Tin-doped crystals that contain oxygen: calculated substitution energy, distance to the site's neighbours and change in volume per atom

The following table summarizes calculated substitution energy, distance to the site's neighbours and change in volume per atom for 11 tin-doped crystals that contain oxygen. The calculations employed SevenNet-l3i5 as implemented in SevenNet.

```
crystal       crystal structure                      defect  substitution energy (eV)  mean distance to neighbours (Å)  change in volume (%)
ScInSi2O7                    C2  Sn-doped, cell of 44 atoms                      1.09                           2.2752                   0.7
GaNO4                       I-4  Sn-doped, cell of 24 atoms                      0.83                           2.0356                   9.7
GaHO2                    Pmn2_1  Sn-doped, cell of 32 atoms                      1.89                           2.1961                   5.4
ScAlIn2O6                    R3  Sn-doped, cell of 40 atoms                      5.39                           2.1227                   1.1
Sc2Ge2O7                   C2/m  Sn-doped, cell of 33 atoms                      1.05                           1.9665                   2.0
MgZnO2                       Pm  Sn-doped, cell of 24 atoms                      3.94                           2.2729                   4.1
Ba2Hg3Pd7O14               C2/m  Sn-doped, cell of 26 atoms                     -1.53                           2.0408                   2.1
YScAlInO6                    R3  Sn-doped, cell of 40 atoms                      4.41                           2.0950                   3.1
LaNbO4                   I4_1/a  Sn-doped, cell of 24 atoms                      5.42                           1.9930                   0.2
ScAlBi2O6                   R-3  Sn-doped, cell of 40 atoms                      0.36                           2.3099                  -0.4
Tl3AsO4                    P6_3  Sn-doped, cell of 32 atoms                      1.27                           1.9817                   5.3
```

Within this table, no clear relation between the substitution energy and the change in volume per atom is apparent. Among the crystals considered, Sn-doped LaNbO4 has the highest substitution energy (5.42 eV), while Sn-doped Ba2Hg3Pd7O14 has the lowest (-1.53 eV). Averaged over the 3 crystals that contain indium, the substitution energy is 3.63 eV. The other crystals average 1.65 eV. Defect energies are reported for neutral defects, with atoms exchanged against the pure elements.